## A table of band gap, density and mean nearest-neighbour distance for crystals of space group R-3m

Using r2SCAN+D3(BJ)-ATM in the unnamed code, we calculated the band gap, density and mean nearest-neighbour distance of 14 crystals of space group R-3m, and the results are listed below. For mean atomic mass, the formula is all that is needed, so this column is not a calculated property.

| crystal | band gap (eV) | density (g/cm³) | mean nearest-neighbour distance (Å) | mean atomic mass (u) |
|---|---|---|---|---|
| Li5NCl2 | 2.529 | 1.88 | 2.17 | 14.95 |
| Ca2NCl | 2.683 | 2.88 | 2.55 | 32.40 |
| Al4C3 | 1.703 | 3.00 | 1.96 | 20.57 |
| NaNdS2 | 1.347 | 4.04 | 2.85 | 57.84 |
| Na3CuI4 | 2.292 | 4.45 | 3.07 | 80.01 |
| Ti8C5 | 0.000 | 4.63 | 2.11 | 34.08 |
| Cs4GeSnI12 | 0.000 | 4.77 | 3.10 | 124.77 |
| Na3AuI4 | 1.856 | 5.12 | 3.13 | 96.69 |
| LiGaO2 | 4.949 | 5.18 | 2.03 | 27.17 |
| CsCd4P3 | 0.320 | 5.42 | 2.72 | 84.43 |
| Ga4C3 | 0.548 | 6.11 | 2.00 | 44.99 |
| In4C3 | 0.000 | 6.99 | 2.23 | 70.76 |
| YAuO2 | 3.002 | 8.06 | 2.08 | 79.47 |
| Bi | 0.000 | 9.70 | 3.07 | 208.98 |

In most cases, the crystals with a higher mean atomic mass also show a larger mean nearest-neighbour distance. Counterexample: Ga4C3, mean atomic mass 44.99 u, mean nearest-neighbour distance 2.00 Å, against Li5NCl2, mean atomic mass 14.95 u, mean nearest-neighbour distance 2.17 Å. The mean atomic mass is higher for Ga4C3, the mean nearest-neighbour distance smaller. The largest mean nearest-neighbour distance in the table belongs to Na3AuI4 (3.13 Å). The smallest mean nearest-neighbour distance belongs to Al4C3 (1.96 Å). The mean atomic mass of Na3CuI4 is 80.01 u, almost the same as the 79.47 u of YAuO2. Their mean nearest-neighbour distance values are clearly apart, though, at 3.07 Å and 2.08 Å. With one element replaced by its heavier group neighbour at each step, the mean nearest-neighbour distance climbs throughout: Al4C3 1.96 Å, Ga4C3 2.00 Å, In4C3 2.23 Å.